# Point defects in crystals that contain germanium: maximum gap near the Fermi level and maximum atomic spin moment

Below are 6 point defects in crystals that contain germanium. For each one, the table shows the maximum gap near the Fermi level and maximum atomic spin moment that come out of our MS2 calculations in VASP. Before these calculations, we relax the crystal structures with a different method, PBE.

| crystal | crystal structure | defect | max. gap near the Fermi level (eV) | max. spin moment of an atom (μB) |
|---|---|---|---|---|
| Ge2SiN4 | I-42d | Al-doped, cell of 28 atoms | 2.519 | 0.07 |
| GeSnSe4 | I-4 | In-doped, cell of 30 atoms | 1.672 | 0.08 |
| Si5GeN8 | I-4 | Si vacancy (site 2 of 2), cell of 27 atoms | 2.170 | 0.49 |
| HfGeO4 | Cmmm | Ge vacancy, cell of 23 atoms | 2.242 | 0.88 |
| Si2GeN4 | Pm | Ge vacancy (site 2 of 2), cell of 27 atoms | 2.465 | 0.71 |
| KAgGeF6 | F-43m | K vacancy, cell of 35 atoms | 2.785 | 0.20 |

Maximum atomic spin moment goes up and down with no clear relation to maximum gap near the Fermi level in these crystals.